The table below lists the density, mean nearest-neighbour distance, maximum zone-centre phonon frequency without LO shift and formation energy I have calculated so far for 11 crystals of space group P-3m1, using SevenNet-0 in SevenNet 0.13.0.

| crystal | density (g/cm³) | mean nearest-neighbour distance (Å) | max. phonon at Γ, no LO shift (cm⁻¹) | formation energy (eV/atom) |
|---|---|---|---|---|
| Hf2CN4 | 8.220 | 1.72 | 2069.27 | -1.201 |
| Hf2SiN4 | 7.867 | 1.89 | 1082.60 | -1.054 |
| Hf2GeN4 | 8.452 | 1.93 | 872.79 | -0.888 |
| CaNb2Sn3O9 | 5.136 | 2.12 | 830.94 | -2.019 |
| CaNb2Pb3O9 | 7.106 | 2.14 | 806.73 | -2.089 |
| Ba2CaZr3O9 | 5.376 | 2.28 | 792.59 | -3.208 |
| SrLa2Hf3O9 | 8.137 | 2.24 | 656.87 | -3.250 |
| LaSc2AlO6 | 4.379 | 2.11 | 636.99 | -3.112 |
| Hf2NbCN2 | 11.511 | 2.27 | 552.28 | -1.284 |
| Fe8Ni3Cu | 8.174 | 2.52 | 292.59 | 0.029 |
| CuAuSn2 | 9.709 | 2.72 | 168.44 | -0.124 |

The maximum zone-centre phonon frequency without LO shift ranges from 168.44 cm⁻¹ for CuAuSn2 to 2069.27 cm⁻¹ for Hf2CN4. Broadly, a crystal with a larger mean nearest-neighbour distance has a lower maximum zone-centre phonon frequency without LO shift in these results. I note an exception in CaNb2Pb3O9 compared with LaSc2AlO6: its mean nearest-neighbour distance is larger (2.14 Å versus 2.11 Å), while its maximum zone-centre phonon frequency without LO shift is higher (806.73 cm⁻¹ versus 636.99 cm⁻¹). Down the group, the maximum zone-centre phonon frequency without LO shift goes down at every step: Hf2CN4 2069.27 cm⁻¹, Hf2SiN4 1082.60 cm⁻¹, Hf2GeN4 872.79 cm⁻¹. The 4 crystals that contain nitrogen have a mean maximum zone-centre phonon frequency without LO shift of 1144.23 cm⁻¹, while the others average 597.88 cm⁻¹.